For 15 crystals that contain nickel, LDA calculations in CP2K yield the density of states near the Fermi level and degree of spin polarisation near the Fermi level shown in the table. A prior PBEsol relaxation fixes the structures used here.

| crystal | DOS within 0.2 eV of the Fermi level (states/eV per atom) | degree of spin polarisation (%) |
|---|---|---|
| Fe2CoNi (P4/mmm) | 1.158 | 74.1 |
| FeCoNi (Imm2) | 1.095 | 72.2 |
| ScNi5 (P6/mmm) | 0.997 | 24.0 |
| MnFe2Ni3 (P2/m) | 0.959 | 2.0 |
| Fe3Ni (Cmmm) | 0.947 | 31.5 |
| Fe7Ni (Pmmm) | 0.922 | 26.9 |
| Fe3Co2Ni (Cmmm) | 0.902 | 72.0 |
| FeNiHgPb (P4mm) | 0.897 | 60.0 |
| Fe4Ni (I4/m) | 0.837 | 54.5 |
| Fe5Ni3 (C222) | 0.834 | 58.6 |
| CoNiB (Fmmm) | 0.821 | 24.9 |
| FeNi3B2 (Fmm2) | 0.780 | 29.8 |
| FeNi3 (Cu3Au type) | 0.702 | 58.8 |
| CaCoNiGe2 (I-4m2) | 0.636 | 2.3 |
| Na5NiSN2 (P4/mmm) | 0.527 | 98.2 |

The density of states near the Fermi level ranges from 0.527 states/eV per atom for Na5NiSN2 up to 1.158 states/eV per atom for Fe2CoNi. Across the table, the degree of spin polarisation near the Fermi level and the density of states near the Fermi level vary without a clear connection.